Summary of basal-plane Drude plasma energy, mean nearest-neighbour distance and density for crystals of space group P4/mmm that contain copper

This table holds calculated basal-plane Drude plasma energy, mean nearest-neighbour distance and density for 10 crystals of space group P4/mmm that contain copper, obtained with PBEsol in GPAW 26.7.0. The mean atomic mass was not a calculated result but followed from the formula.

| crystal | mean atomic mass (u) | basal-plane Drude plasma energy (eV) | mean nearest-neighbour distance (Å) | density (g/cm³) |
|---|---|---|---|---|
| CoCu | 61.2 | 6.476 | 2.44 | 9.252 |
| ZnNiCu2 | 62.8 | 6.497 | 2.51 | 9.097 |
| LiCu | 35.2 | 8.013 | 2.52 | 4.674 |
| TaCo2Cu | 90.6 | 2.865 | 2.53 | 12.532 |
| Cu2RuMo | 81.0 | 7.102 | 2.56 | 10.375 |
| CuIr | 127.9 | 8.056 | 2.63 | 16.418 |
| Ti2CuRu | 65.1 | 4.162 | 2.63 | 7.683 |
| CuPt3 | 162.2 | 7.429 | 2.66 | 18.979 |
| TiCu | 55.7 | 6.877 | 2.67 | 6.752 |
| TaCuIr2 | 157.2 | 3.712 | 2.68 | 18.381 |

The basal-plane Drude plasma energy and the mean atomic mass did not appear to be related in any clear way here. At the top of the range in basal-plane Drude plasma energy stood CuIr with 8.056 eV, and at the bottom TaCo2Cu with 2.865 eV.